### Calculated gap between filled and empty levels, distance to the site's neighbours and substitution energy for zinc-doped crystals that contain fluorine

The table lists gap between filled and empty levels, distance to the site's neighbours and substitution energy for 6 zinc-doped crystals that contain fluorine, calculated with PBEsol in the unnamed code.

| crystal | crystal structure | defect | gap between filled and empty levels (eV) | mean distance to neighbours (Å) | substitution energy (eV) |
|---|---|---|---|---|---|
| BaMgF4 | Cmc2_1 | Zn-doped, cell of 24 atoms | 5.95 | 2.04 | 3.7 |
| NaLi4F5 | I4/mmm | Zn-doped, cell of 50 atoms | 0.37 | 2.26 | 5.0 |
| CaF2 | fluorite | Zn-doped, cell of 24 atoms | 6.30 | 2.28 | 5.5 |
| RbBF4 | Cmcm | Zn-doped, cell of 36 atoms | 0.62 | 1.81 | 6.3 |
| BaInBO3F2 | P-62c | Zn-doped, cell of 48 atoms | 0.00 | 1.81 | 6.4 |
| K2NaAlF6 | Fm-3m | Zn-doped, cell of 40 atoms | 0.00 | 1.93 | 8.0 |

As a rule, though not without exceptions, the substitution energy is lower for crystals whose gap between filled and empty levels is larger. The tendency does not hold for Zn-doped CaF2 and Zn-doped BaMgF4. Although the gap between filled and empty levels of Zn-doped CaF2 is larger (6.30 eV compared with 5.95 eV), its substitution energy of 5.5 eV is higher than the 3.7 eV of Zn-doped BaMgF4.